For 6 crystals of four elements, the band gap and effective hole mass were calculated with rVV10 using the unnamed code, and the results are collected in the table below. Whereas the other quantities were calculated, the mean atomic mass is fixed by the chemical formula.

| crystal | band gap (eV) | hole mass (mₑ) | mean atomic mass (u) |
|---|---|---|---|
| LiCoH4O4 (P-1) | 1.2 | 5.617 | 13.39 |
| ScGe2SbS5 (P3m1) | 0.8 | 1.326 | 52.48 |
| ScAl2InN4 (P3m1) | 1.5 | 0.822 | 33.72 |
| Sc2Ge2Se2S3 (P3m1) | 1.0 | 0.733 | 54.37 |
| Sc2Ge2SeS4 (P3m1) | 1.0 | 0.716 | 49.15 |
| ScGeSbS4 (R3m) | 0.4 | 0.451 | 52.51 |

The band gap ranges from 0.4 eV for ScGeSbS4 to 1.5 eV for ScAl2InN4. As a general tendency, rather than a rule, the crystals with a larger band gap are those with a lower mean atomic mass. The tendency does not hold for Sc2Ge2Se2S3 and ScGe2SbS5. The band gap is 1.0 eV for Sc2Ge2Se2S3 and 0.8 eV for ScGe2SbS5, but the mean atomic mass of Sc2Ge2Se2S3, 54.37 u, is higher than the 52.48 u of ScGe2SbS5.